Fermi velocity and density of states near the Fermi level of crystals that contain platinum

The table lists Fermi velocity and density of states near the Fermi level for 8 crystals that contain platinum, calculated with optB86b-vdW in VASP. Structural relaxation was performed separately, with PBEsol. The column for mean atomic mass is derived from the composition alone.

```
crystal	structure	mean Fermi velocity (×10⁵ m/s)	DOS within 0.2 eV of the Fermi level (states/eV per atom)	mean atomic mass (u)
Al2Pt	antifluorite	9.867	0.395	83.01
MnFeCoPt	P4mm	2.752	0.840	91.20
Ni3Pt	Cu3Au type	2.520	1.642	92.79
Ni2Pt	Immm	2.672	1.508	104.16
TiPt	P2_1/m	3.499	0.883	121.47
LaPt2Si	R-3m	6.186	0.448	139.29
MnPt3	Cu3Au type	4.096	0.806	160.04
FePt3	R-3m	4.365	1.008	160.27
```

Fermi velocity and density of states near the Fermi level tend to move in opposite directions in this table. FePt3 and MnFeCoPt deviate from this tendency. FePt3 has the higher Fermi velocity of the two (4.365 ×10⁵ m/s against 2.752 ×10⁵ m/s), yet its density of states near the Fermi level is higher than that of MnFeCoPt (1.008 states/eV per atom against 0.840 states/eV per atom). Of all entries, Al2Pt has the highest Fermi velocity, 9.867 ×10⁵ m/s, and Ni3Pt the lowest, 2.520 ×10⁵ m/s.